Calculated surface energy, minimum direct gap and mean nearest-neighbour distance of films that contain arsenic

The table below collects the surface energy, minimum direct gap and mean nearest-neighbour distance of 10 films that contain arsenic, all of them calculated with r2SCAN+D3(BJ)-ATM in the unnamed plane-wave code.

```
crystal           crystal structure    film  surface energy (J/m²)  minimum direct gap (eV)  mean nearest-neighbour distance (Å)
AlInSbAs(11-20)                P3m1  19.7 Å                    0.6                      0.9                               2.5421
AlGa3As2P2(010)                  Cm   3.9 Å                    0.8                      2.3                               2.3164
Ga2InAs3(100)                  Imm2  10.2 Å                    0.8                      1.3                               2.4646
Sr2ZnAsP(110)                Cmc2_1  12.2 Å                    1.1                      1.0                               2.6255
Ga2BSbAs2(11-20)               P3m1   7.8 Å                    0.9                      1.3                               2.2643
Al6As5P(10-10)                 P31m  12.1 Å                    0.9                      2.0                               2.4005
AlGa2As3(100)                  Imm2   8.0 Å                    0.9                      1.6                               2.4266
BaCd2As2(10-11)               P-3m1  13.9 Å                    0.9                      0.7                               2.7988
In4AsP3(11-20)                 P3m1   8.4 Å                    0.7                      1.8                               2.5290
AlGaIn4As6(010)                  Cm  18.9 Å                    0.7                      0.9                               2.5137
```

The largest minimum direct gap in the table belongs to AlGa3As2P2(010) and the smallest to BaCd2As2(10-11), the two values being 2.3 eV and 0.7 eV. A tendency can be seen between the two properties, in that a larger mean nearest-neighbour distance usually comes with a smaller minimum direct gap. The tendency does not hold everywhere. Compared with Ga2BSbAs2(11-20), In4AsP3(11-20) has the larger mean nearest-neighbour distance (2.5290 Å against 2.2643 Å) but a minimum direct gap that is larger, 1.8 eV against 1.3 eV. AlInSbAs(11-20) and In4AsP3(11-20) have nearly the same mean nearest-neighbour distance, 2.5421 Å and 2.5290 Å, but their minimum direct gaps differ clearly, at 0.9 eV and 1.8 eV.